Results for crystals that contain aluminium: density and volume per atom

The table lists density and volume per atom for 16 crystals that contain aluminium, calculated with PBEsol in VASP 6.6.1.

\begin{tabular}{lrrr}
\hline
crystal & structure & density (g/cm³) & volume per atom (Å³) \\
\hline
Al2Ir & antifluorite & 8.177 & 16.7 \\
Al6Co2RhRu3 & Cm & 7.544 & 12.6 \\
LuAlIn2O6 & R3 & 7.534 & 11.6 \\
Al4CuPt & Cmme & 6.574 & 15.4 \\
Al8Co3Ni2Cu3 & Pmm2 & 6.073 & 12.0 \\
AlInGe4N2 & P-6m2 & 5.631 & 17.0 \\
AlIn3As3N & P3m1 & 5.426 & 23.3 \\
Zr2AlB6 & R-3m & 5.246 & 9.6 \\
AlGaIn2As3P & Pm & 4.895 & 24.7 \\
AlSbN2 & Cm & 4.891 & 15.0 \\
Al3In2Sb5 & Imm2 & 4.875 & 31.3 \\
YSc4AlN6 & P2/m & 4.641 & 11.3 \\
Sr3Al6InCd2Sb3 & P31m & 4.568 & 27.4 \\
Al2Cu & CdI2 type & 4.526 & 14.4 \\
Al6Cu2Ag & P2/m & 4.302 & 17.0 \\
VAlO4 & I4\_1/a & 4.005 & 9.8 \\
\hline
\end{tabular}

Of all entries, Al3In2Sb5 has the largest volume per atom, at 31.3 Å³, and Zr2AlB6 the smallest, at 9.6 Å³. Here the density and the volume per atom are not clearly related. Dividing the mean atomic mass (u) by the volume per atom (Å³) and multiplying by 1.6605 gives the density in g/cm³. Sr3Al6InCd2Sb3 and Al2Cu have nearly the same density (4.568 g/cm³, 4.526 g/cm³) but clearly different volumes per atom (27.4 Å³, 14.4 Å³).